### Table of volume per atom, Fermi velocity and formation energy, crystals of space group F-43m

Listed here are 15 crystals of space group F-43m together with their volume per atom, Fermi velocity and formation energy, each calculated with PBEsol in Quantum ESPRESSO.

```
crystal   volume per atom (Å³)  mean Fermi velocity (×10⁵ m/s)  formation energy (eV/atom)
MnNiRhGe                12.698                           3.551                      −0.282
Cu2AuSn                 15.645                          10.856                       0.048
NaInPtPb                20.292                           8.674                      −0.190
MgCdAuSn                20.587                          10.234                      −0.113
GaCoNiCu                11.264                           2.294                      −0.070
CaHfZnIr                18.291                           5.489                      −0.311
LiMgAuSn                17.961                           8.106                      −0.446
LiAlAuPb                19.918                           9.093                      −0.016
Na2InPb                 26.773                           6.482                      −0.117
MgAgAuSn                18.879                           8.856                      −0.231
CrCdFeCo                13.629                           1.398                       0.535
TaRuWMo                 15.394                           4.058                      −0.093
CuAgPdSn                15.862                          10.365                      −0.163
AgAu2Sn                 18.493                           9.355                      −0.037
CaLiAlAg                19.229                           4.639                      −0.172
```

No clear relation between the volume per atom and the formation energy is apparent in this table. The 3 crystals that contain magnesium have a mean formation energy of −0.263 eV/atom, the remaining ones a mean of −0.072 eV/atom.